### Crystals that contain iridium: shear modulus, mean nearest-neighbour distance, Poisson's ratio and longitudinal speed of sound

This table holds shear modulus, mean nearest-neighbour distance, Poisson's ratio and longitudinal speed of sound of 9 crystals that contain iridium. Each value is an LDA result from VASP.

| crystal | shear modulus (GPa) | mean nearest-neighbour distance (Å) | Poisson's ratio | longitudinal speed of sound (km/s) |
|---|---|---|---|---|
| RhIr3O8 (Cmmm) | 104.4 | 1.9410 | 0.350 | 6.463 |
| NiIrSi4 (P4/mmm) | 54.7 | 2.3587 | 0.367 | 6.018 |
| PtIrSi2 (Pmn2_1) | 108.5 | 2.3954 | 0.296 | 5.406 |
| LiCoIrSi (F-43m) | 121.0 | 2.4131 | 0.277 | 5.977 |
| Al2CoIr (P4/mmm) | 128.0 | 2.4812 | 0.267 | 6.211 |
| AlCuIr2 (P4/mmm) | 111.3 | 2.5547 | 0.320 | 5.234 |
| TaMnAlIr (F-43m) | 130.2 | 2.6077 | 0.291 | 5.654 |
| Hf2AgIrSn2 (R3m) | 63.2 | 2.6753 | 0.306 | 4.352 |
| MgZrAlIr (F-43m) | 66.5 | 2.7516 | 0.316 | 5.338 |

Shear modulus and Poisson's ratio tend to move in opposite directions. A higher shear modulus usually comes with a lower Poisson's ratio. Against the trend, RhIr3O8 has a higher shear modulus than Hf2AgIrSn2, 104.4 GPa against 63.2 GPa, and a Poisson's ratio that is higher, 0.350 against 0.306. TaMnAlIr has the highest shear modulus in the table, 130.2 GPa. NiIrSi4 has the lowest, 54.7 GPa.